The following table holds calculated values. It gives the effective hole mass and mean nearest-neighbour distance for 10 crystals of space group C2 that contain oxygen. The calculations used r2SCAN in the unnamed plane-wave code.

| crystal | hole mass (mₑ) | mean nearest-neighbour distance (Å) |
|---|---|---|
| ScGaSi2O7 | 2.16 | 1.70 |
| Rb2Ag2SiGeO6 | 1.20 | 1.94 |
| SrCu2Pb3O6 | 0.35 | 2.15 |
| ScInGe2O7 | 1.59 | 1.81 |
| ScInSi2O7 | 2.44 | 1.71 |
| Cs2Ag2SiGeO6 | 1.23 | 1.96 |
| TiSiO4 | 2.16 | 1.69 |
| TiSi2GeO8 | 2.58 | 1.65 |
| LuYTa2O8 | 1.84 | 1.96 |
| ScAlSi2O7 | 2.50 | 1.69 |

Among these crystals, the effective hole mass is largest for TiSi2GeO8 (2.58 mₑ). It is smallest for SrCu2Pb3O6 (0.35 mₑ). Where the mean nearest-neighbour distance is larger, the effective hole mass is usually smaller. Compare ScInSi2O7 with TiSiO4. The mean nearest-neighbour distance is larger for ScInSi2O7 (1.71 Å against 1.69 Å). The effective hole mass is larger for ScInSi2O7 (2.44 mₑ against 2.16 mₑ). This runs against the tendency. Going down the group in ScAlSi2O7 2.50 mₑ, ScGaSi2O7 2.16 mₑ, ScInSi2O7 2.44 mₑ, the effective hole mass neither rises nor falls all the way. Consider the 7 crystals that contain silicon. Their effective hole mass has a mean of 2.04 mₑ. The other crystals have a mean effective hole mass of 1.26 mₑ.